Films with (10-10) faces and their work function, surface energy and net spin moment per atom

For 10 films with (10-10) faces, the work function, surface energy and net spin moment per atom were calculated with PBE, using GPAW 26.7.0, and the results are collected in the following table.

```
crystal	crystal structure	film	work function (eV)	surface energy (J/m²)	net moment per atom (μB)
MnZnTe2(10-10)	P-3m1	10.7 Å	4.804	0.27	1.2
MnCdTe2(10-10)	P-3m1	3.7 Å	4.509	0.30	1.2
CrGeTe2(10-10)	P-3m1	3.6 Å	4.790	0.39	1.0
CrSe(10-10)	NiAs type	9.8 Å	4.591	0.47	2.0
MnFeTe2(10-10)	P-3m1	10.8 Å	4.609	0.55	1.3
CrSb(10-10)	NiAs type	7.0 Å	4.824	0.92	1.5
NbMnAs2(10-10)	P-3m1	9.3 Å	4.736	1.05	0.9
CoAg(10-10)	R-3m	3.9 Å	4.543	1.20	1.0
MgNiO2(10-10)	R-3m	5.2 Å	4.709	1.54	0.3
Co2Rh(10-10)	CdI2 type	11.3 Å	4.632	2.22	1.4
```

No clear connection between the net spin moment per atom and the surface energy can be seen among these crystals. CrSe(10-10) shows the largest net spin moment per atom in the table (2.0 μB), while the smallest belongs to MgNiO2(10-10) (0.3 μB). Separating the 3 crystals that contain chromium from the others gives mean net spin moments per atom of 1.5 μB and 1.0 μB, respectively.